For 9 films with (110) faces that contain nitrogen, mean nearest-neighbour distance and surface energy were calculated with SevenNet-0 in SevenNet and are given in the table.

| crystal | crystal structure | film | mean nearest-neighbour distance (Å) | surface energy (J/m²) |
|---|---|---|---|---|
| YSc2In2N5(110) | C2/m | 9.4 Å | 2.16 | 1.49 |
| GaN(110) | zinc blende | 11.0 Å | 1.93 | 1.58 |
| ZrHfCN(110) | P4/mmm | 9.2 Å | 2.23 | 1.36 |
| BeSiN2(110) | I-42d | 7.2 Å | 1.70 | 2.23 |
| HfN(110) | rock salt | 6.4 Å | 2.13 | 2.04 |
| Sc2InN3(110) | I4/mmm | 4.5 Å | 2.14 | 0.89 |
| Ti2CN(110) | P4/mmm | 4.3 Å | 2.03 | 1.64 |
| GdYN2(110) | P4/mmm | 9.8 Å | 2.37 | 0.80 |
| AlN(110) | zinc blende | 10.8 Å | 1.87 | 2.16 |

In surface energy, the table spanned 0.80 J/m² (GdYN2(110)) to 2.23 J/m² (BeSiN2(110)). On the whole, a higher surface energy went with a smaller mean nearest-neighbour distance in this table. The comparison of HfN(110) with GaN(110) ran the other way. With 2.04 J/m² against 1.58 J/m², HfN(110) had the higher surface energy, yet its mean nearest-neighbour distance of 2.13 Å was larger than the 1.93 Å of GaN(110).